This table lists change in volume per atom and distance to the site's neighbours for 16 point defects in crystals that contain platinum. All values were calculated with CHGNet 0.3.0 in the chgnet package.

```
crystal,crystal structure,defect,change in volume (%),mean distance to neighbours (Å)
Pt2Sn3,P6_3/mmc,4.17% Al,-1.0,2.9818
AgAu2Pt3,C2,8.33% Li,-0.4,2.8703
PdPt3,Cu3Au type,25% Cd,1.6,2.8508
PtMo,Pmma,25% Au,2.4,2.8447
PtRu3,P-6m2,"16.7% Ag, −1% biaxial strain in the (0001) plane",3.6,2.8415
ZnAgPt2,P4/mmm,"Cd-doped, cell of 32 atoms",0.5,2.8341
Pt2Ru3,I4/mmm,"25% Pd, −0.8% biaxial strain in the (001) plane",-0.1,2.8051
VPt3,I4/mmm,16.7% Au,2.3,2.8045
V3Pt,Pm-3n,"Fe-doped, cell of 32 atoms",-1.0,2.7638
PdPt4,C2/m,"12.5% Ni, +0.5% biaxial strain in the (001) plane",-2.3,2.7560
Pt8Si7Ge,Pm,7.14% As,0.9,2.7265
CoNiPt2Si4,Pm,"12.5% Ag, +0.5% biaxial strain in the (001) plane",0.8,2.6790
Fe3Pt,Cu3Au type,16.7% Co,-1.0,2.6353
AlPt,P2_13,"Co-doped, cell of 64 atoms",-0.5,2.5604
Ni3PtSi4,Pm,"16.7% Co, −1.2% biaxial strain in the (010) plane",-0.4,2.4737
K2PtCl4,P4/mmm,"Pd-doped, cell of 28 atoms",0.3,2.3583
```

The change in volume per atom ranges from -2.3 % for PdPt4 with 12.5% Ni to 3.6 % for PtRu3 with 16.7% Ag. The distances to the site's neighbours and the changes in volume per atom in this table are not clearly related. Pt2Ru3 with 25% Pd and VPt3 with 16.7% Au share almost the same distance to the site's neighbours: 2.8051 Å against 2.8045 Å. Their change in volume per atom differs clearly: -0.1 % against 2.3 %.